# Band gaps in a set of crystals of space group Pm

For 8 crystals of space group Pm, the band gaps were obtained from HSE06@PBE calculations carried out with GPAW 26.7.0, and the results are collected in the following table. All calculations start from geometries that had been relaxed with LDA. The mean atomic mass given in the table is derived from the composition rather than from the calculations.

```json
[
  {"crystal": "HfSi5N8", "mean atomic mass (u)": 30.8, "band gap (eV)": 4.44},
  {"crystal": "Na2TeH2O", "mean atomic mass (u)": 31.9, "band gap (eV)": 2.08},
  {"crystal": "YAlGa2P4", "mean atomic mass (u)": 47.4, "band gap (eV)": 1.72},
  {"crystal": "Mg3Cd5O8", "mean atomic mass (u)": 47.7, "band gap (eV)": 1.66},
  {"crystal": "Zn3BeCd4O8", "mean atomic mass (u)": 48.9, "band gap (eV)": 1.69},
  {"crystal": "Al2In2As3P", "mean atomic mass (u)": 67.4, "band gap (eV)": 1.57},
  {"crystal": "Zn8Cd2TeSe4S5", "mean atomic mass (u)": 67.6, "band gap (eV)": 1.98},
  {"crystal": "Zn8Cd2Te3Se4S3", "mean atomic mass (u)": 77.1, "band gap (eV)": 1.58}
]
```

At the upper end of the range of band gaps stands HfSi5N8 with 4.44 eV, and at the lower end Al2In2As3P with 1.57 eV. A larger band gap is usually accompanied by a lower mean atomic mass in this table. Not every crystal fits. Zn8Cd2TeSe4S5 has a larger band gap than Mg3Cd5O8 (1.98 eV against 1.66 eV), but a higher mean atomic mass (67.6 u against 47.7 u).